The table below covers 10 films that contain indium. The electron affinity, band gap and ionisation energy in it were calculated with PBE, using CP2K 2026.2. Just so it's clear, the relaxation of the structures was done earlier, with PBEsol.

| crystal | crystal structure | film | electron affinity (eV) | band gap (eV) | ionisation energy (eV) |
|---|---|---|---|---|---|
| Sc5InN6(100) | C2/m | 14.3 Å | 3.289 | 0.2 | 3.451 |
| InBAsN(11-20) | R3m | 6.9 Å | 4.346 | 0.3 | 4.653 |
| In3Sb2As(11-20) | P3m1 | 9.0 Å | 3.898 | 0.8 | 4.669 |
| YIn2Cu3O6(010) | C2/m | 5.1 Å | 3.886 | 0.9 | 4.782 |
| ScInPN(11-20) | R3m | 5.6 Å | 3.847 | 1.0 | 4.841 |
| InP(110) | zinc blende | 6.2 Å | 4.609 | 0.6 | 5.209 |
| AlGaIn3As5(010) | Cm | 4.2 Å | 3.593 | 1.6 | 5.234 |
| Al2GaInN4(11-20) | P3m1 | 4.8 Å | 4.222 | 1.1 | 5.338 |
| Li2ScInO4(100) | I-4m2 | 8.5 Å | 2.733 | 2.6 | 5.362 |
| MgGaInO4(11-20) | R3m | 5.0 Å | 4.212 | 1.6 | 5.848 |

So ionisation energy and band gap tend to rise together, and a higher ionisation energy generally means a larger band gap. Not every crystal fits, though. InP(110) has an ionisation energy of 5.209 eV against 4.782 eV for YIn2Cu3O6(010), but its band gap, at 0.6 eV, is smaller than the 0.9 eV of YIn2Cu3O6(010).